### Formation energy and lattice parameter a of crystals of space group Pmm2 that contain tin

The following table contains calculated values: the formation energy and lattice parameter a of 9 crystals of space group Pmm2 that contain tin, obtained with LDA in GPAW.

| crystal | formation energy (eV/atom) | a (Å) |
|---|---|---|
| Cu3Ag3Sn2 | 0.03 | 4.42 |
| Ge3SnPb4 | 0.22 | 4.34 |
| SiGeSn2 | 0.10 | 4.19 |
| Ni3Cu3Sn2 | −0.13 | 4.19 |
| SiGe2Sn | 0.08 | 4.07 |
| Ge7Sn | 0.03 | 4.05 |
| Zr2SnPbO6 | −2.79 | 4.02 |
| TiSnPb2O6 | −2.16 | 3.95 |
| Mg2TiSnO6 | −2.54 | 3.67 |

In general, a higher formation energy goes together with a larger lattice parameter a. An exception is SiGeSn2. Its formation energy of 0.10 eV/atom exceeds the 0.03 eV/atom of Cu3Ag3Sn2, but its lattice parameter a, 4.19 Å, is smaller than that of Cu3Ag3Sn2, 4.42 Å.